Each row is one of 12 crystals of space group Imm2. The columns give the mean nearest-neighbour distance, density and shear modulus. These are calculated values (SevenNet-0, SevenNet 0.13.0).

| crystal | mean nearest-neighbour distance (Å) | density (g/cm³) | shear modulus (GPa) |
|---|---|---|---|
| Sc2Al2GaP5 | 2.411 | 2.7 | 16.9 |
| Mg3Te2Se | 2.669 | 3.6 | 13.1 |
| Mg2Zn2CdO5 | 2.018 | 4.7 | 37.0 |
| GaIn2As2P | 2.505 | 5.1 | 22.5 |
| Cd2HgS3 | 2.581 | 5.4 | 9.9 |
| AlGaCu2O4 | 1.897 | 5.5 | 57.4 |
| Cd2HgSe3 | 2.696 | 6.0 | 11.7 |
| Cd2HgTe3 | 2.872 | 6.1 | 10.1 |
| HfTiSiGeO8 | 1.866 | 6.1 | 113.4 |
| Zr2HfNi3Sn3 | 2.647 | 8.5 | 30.8 |
| HfTiCrN3 | 2.087 | 8.7 | 84.4 |
| HfTaCrN3 | 2.120 | 11.8 | 31.8 |

Compare the shear modulus and mean nearest-neighbour distance columns. Mostly, where the shear modulus is higher, the mean nearest-neighbour distance is smaller. Compare Mg3Te2Se (shear modulus 13.1 GPa, mean nearest-neighbour distance 2.669 Å) with Cd2HgS3 (shear modulus 9.9 GPa, mean nearest-neighbour distance 2.581 Å). Mg3Te2Se has the higher shear modulus, yet the larger mean nearest-neighbour distance.

Zr2HfNi3Sn3 and Sc2Al2GaP5 are also an exception. Zr2HfNi3Sn3 has the higher shear modulus (30.8 GPa against 16.9 GPa). But its mean nearest-neighbour distance is larger: 2.647 Å against 2.411 Å. Cd2HgS3 has the lowest shear modulus of all entries. HfTiSiGeO8 has the highest shear modulus. Going down a group gives this series: Cd2HgS3 9.9 GPa, Cd2HgSe3 11.7 GPa, Cd2HgTe3 10.1 GPa. The shear modulus shows no steady rise or fall.